### Results: effective electron mass and band gap of crystals that contain germanium

In the table, 8 crystals that contain germanium are listed together with their effective electron mass and band gap, obtained from r2SCAN+rVV10 calculations performed in the unnamed plane-wave code. The geometries were taken from an earlier relaxation with rVV10. The mean atomic mass in the table is not a calculated result but follows from the chemical formula.

| crystal | structure | electron mass (mₑ) | band gap (eV) | mean atomic mass (u) |
|---|---|---|---|---|
| GePbO2 | P4/nmm | 0.373 | 1.49 | 77.96 |
| Ge3SnSe2S2 | Pm | 0.359 | 1.25 | 69.83 |
| Ge5Sn2PbTe2Se6 | Cm | 0.293 | 0.89 | 96.05 |
| Ge2SeS | Amm2 | 0.265 | 0.86 | 64.07 |
| Ge6Sn2Te3Se5 | Pm | 0.304 | 0.70 | 90.68 |
| GeBi2Te2S2 | R3m | 0.188 | 0.64 | 115.70 |
| GeSnBi4Te8 | C2/m | 0.136 | 0.64 | 146.29 |
| ZnGeO2 | Pmma | 0.474 | 0.32 | 42.50 |

In general, the mean atomic mass is lower where the effective electron mass is larger. This does not hold for GePbO2 compared with Ge2SeS. With a larger effective electron mass, 0.373 mₑ versus 0.265 mₑ, GePbO2 nonetheless has a higher mean atomic mass, 77.96 u versus 64.07 u. The smallest effective electron mass was calculated for GeSnBi4Te8, 0.136 mₑ, whereas ZnGeO2 reaches the largest effective electron mass in the set, 0.474 mₑ.